## A table of silver-doped crystals and their density of states near the Fermi level, change in volume per atom, substitution energy and distance to the site's neighbours

Below you will find 9 silver-doped crystals, each with its density of states near the Fermi level, change in volume per atom, substitution energy and distance to the site's neighbours. These numbers were calculated, not measured: the method is PBEsol, and the program is the unnamed code.

| crystal | crystal structure | defect | DOS within 0.4 eV of the Fermi level (states/eV per atom) | change in volume (%) | substitution energy (eV) | mean distance to neighbours (Å) |
|---|---|---|---|---|---|---|
| Ba3LaAs2 | Immm | Ag-doped, cell of 30 atoms | 0.90 | 1.22 | 2.925 | 3.4880 |
| NiCuPd4Sn2 | Pmmm | Ag-doped, cell of 32 atoms | 0.42 | 1.62 | 0.554 | 2.7864 |
| TaPd3 | I4/mmm | Ag-doped, cell of 36 atoms | 0.40 | 0.35 | 1.117 | 2.7851 |
| Ti2Pd | I4/mmm | Ag-doped, cell of 27 atoms | 0.78 | 0.78 | 1.440 | 2.7413 |
| CuAu | P4/mmm | Ag-doped, cell of 32 atoms | 0.28 | −0.07 | 0.234 | 2.7272 |
| CaZnNiP2 | I-4m2 | Ag-doped, cell of 25 atoms | 0.39 | 3.95 | 1.057 | 2.5674 |
| WN | WC type | Ag-doped, cell of 36 atoms | 0.42 | 1.09 | 0.911 | 2.3397 |
| RuB2 | Pmmn | Ag-doped, cell of 48 atoms | 0.28 | 0.86 | 4.546 | 2.2684 |
| Sr2Cu3O5 | Cmmm | Ag-doped, cell of 40 atoms | 0.27 | 1.32 | 1.031 | 2.1133 |

As a general tendency, the distance to the site's neighbours is larger where the density of states near the Fermi level is higher. Ag-doped WN and Ag-doped CuAu go against this. With 0.42 states/eV per atom, Ag-doped WN has the higher density of states near the Fermi level (for Ag-doped CuAu it is 0.28 states/eV per atom), but the distance to the site's neighbours of Ag-doped WN, 2.3397 Å, is smaller than that of Ag-doped CuAu, 2.7272 Å. The highest density of states near the Fermi level belongs to Ag-doped Ba3LaAs2 (0.90 states/eV per atom), and the lowest to Ag-doped Sr2Cu3O5 (0.27 states/eV per atom). All defects here are neutral, and their energies are for atoms exchanged with the pure elements.